A table of Fermi velocity, density and lattice parameter a for crystals with the bcc structure

The table below lists the Fermi velocity, density and lattice parameter a of 11 crystals with the bcc structure. All values were calculated with rev-vdW-DF2 in CP2K.

| crystal | mean Fermi velocity (×10⁵ m/s) | density (g/cm³) | a (Å) |
|---|---|---|---|
| Li | 8.671 | 0.55 | 3.47 |
| Rb | 7.375 | 1.63 | 5.58 |
| Cs | 5.272 | 2.14 | 5.91 |
| Al | 16.404 | 2.64 | 3.24 |
| Ti | 3.080 | 4.71 | 3.23 |
| Zr | 4.278 | 6.75 | 3.55 |
| Mo | 8.001 | 10.13 | 3.16 |
| Ag | 13.906 | 10.17 | 3.28 |
| Tl | 11.693 | 11.12 | 3.94 |
| Hf | 3.973 | 13.51 | 3.53 |
| Ta | 6.009 | 16.71 | 3.30 |

If we compare density and lattice parameter a, no consistent pattern emerges in this set. The density ranges from 0.55 g/cm³ for Li to 16.71 g/cm³ for Ta.